### Degree of spin polarisation near the Fermi level, Fermi velocity and maximum atomic spin moment for a set of crystals of space group P4mm

For 9 crystals of space group P4mm, the degree of spin polarisation near the Fermi level, Fermi velocity and maximum atomic spin moment were calculated with PBE, using FLEUR MaX-R8.1. The values are given in the table below. The values of the mean atomic mass follow directly from the chemical formula and are not calculated results.

| crystal | degree of spin polarisation (%) | mean Fermi velocity (×10⁵ m/s) | max. spin moment of an atom (μB) | mean atomic mass (u) |
|---|---|---|---|---|
| Mn2ZnPt | 50.9 | 3.08 | 3.2 | 93 |
| MnFeCoPt | 55.0 | 3.04 | 3.5 | 91 |
| MnFeNiPt | 72.7 | 2.31 | 3.6 | 91 |
| AlCdCoRu | 47.9 | 2.90 | 0.9 | 75 |
| ZnFeNiSn | 50.0 | 2.94 | 2.5 | 75 |
| MnZnNiSn | 28.6 | 4.07 | 3.3 | 74 |
| Co2NiAg | 65.7 | 2.82 | 1.8 | 71 |
| AlInCoCu | 0.3 | 6.27 | 0.6 | 66 |
| FeCoNi2 | 64.4 | 2.92 | 2.6 | 58 |

A higher Fermi velocity tends to go with a lower degree of spin polarisation near the Fermi level in this table. This does not hold for MnFeCoPt and AlCdCoRu. The Fermi velocity of MnFeCoPt is higher (3.04 ×10⁵ m/s against 2.90 ×10⁵ m/s), but its degree of spin polarisation near the Fermi level is higher (55.0 % against 47.9 %). The 4 crystals that contain iron have a mean Fermi velocity of 2.80 ×10⁵ m/s, the others one of 3.83 ×10⁵ m/s.